The table lists formation energy, minimum direct gap and mean nearest-neighbour distance for 12 crystals of two elements, calculated with vdW-DF-C09 in SIESTA. Mean atomic mass is fixed by the formula, so it is not a result of these calculations.

| crystal | mean atomic mass (u) | formation energy (eV/atom) | minimum direct gap (eV) | mean nearest-neighbour distance (Å) |
|---|---|---|---|---|
| Lu2O3 (P-3m1) | 80 | -3.79 | 3.8 | 2.218 |
| CdSb2 (Pna2_1) | 119 | 0.16 | 0.7 | 2.785 |
| GaAs (zinc blende) | 72 | -0.32 | 0.3 | 2.472 |
| CdP2 (Pna2_1) | 58 | -0.06 | 1.8 | 2.302 |
| SiO2 (rutile) | 20 | -2.85 | 5.0 | 1.778 |
| NaN3 (C2/m) | 16 | -0.41 | 4.3 | 1.515 |
| BN (NiAs type) | 12 | 0.04 | 5.1 | 1.758 |
| Sc2Se3 (R-3m) | 65 | -1.79 | 1.8 | 2.640 |
| GeS (R3m) | 52 | -0.55 | 0.3 | 2.609 |
| SiC (wurtzite) | 20 | -0.25 | 3.9 | 1.898 |
| Au2O3 (Fdd2) | 88 | -0.14 | 1.0 | 2.009 |
| CdN2 (Pna2_1) | 47 | 0.31 | 1.1 | 1.694 |

In this table the formation energy and the minimum direct gap show no clear relation.